## Work function, surface energy and maximum atomic spin moment for a set of films that contain iron

The table below lists the work function, surface energy and maximum atomic spin moment of 9 films that contain iron, as calculated with PBEsol in Quantum ESPRESSO.

| crystal | crystal structure | film | work function (eV) | surface energy (J/m²) | max. spin moment of an atom (μB) |
|---|---|---|---|---|---|
| FeNiB(010) | Ima2 | 10.0 Å | 4.033 | 3.21 | 2.5 |
| Li2FeCoO4(010) | C2/m | 4.2 Å | 4.342 | 1.63 | 2.7 |
| FeCo(001) | P2/c | 3.4 Å | 4.476 | 2.83 | 2.8 |
| Fe2Co3Ge(10-10) | P-3m1 | 3.4 Å | 4.487 | 2.46 | 2.8 |
| Fe4B3(001) | C2/c | 11.1 Å | 4.633 | 3.80 | 2.1 |
| MnFeNi2(110) | Pmmm | 6.0 Å | 4.860 | 2.44 | 3.4 |
| Fe3Ni2(010) | Fmmm | 5.6 Å | 4.897 | 2.67 | 2.8 |
| Fe2NiPt(110) | Pmmm | 6.4 Å | 5.127 | 2.23 | 2.9 |
| FePd3(111) | Cu3Au type | 4.4 Å | 5.145 | 1.76 | 3.3 |

A larger work function is, for the most part, accompanied by a larger maximum atomic spin moment. Fe4B3(001) departs from this tendency. Its work function is larger than that of Li2FeCoO4(010) (4.633 eV against 4.342 eV), yet its maximum atomic spin moment is smaller (2.1 μB against 2.7 μB). MnFeNi2(110) stands at the upper end of the range, with a maximum atomic spin moment of 3.4 μB, and Fe4B3(001) at the lower end, with 2.1 μB.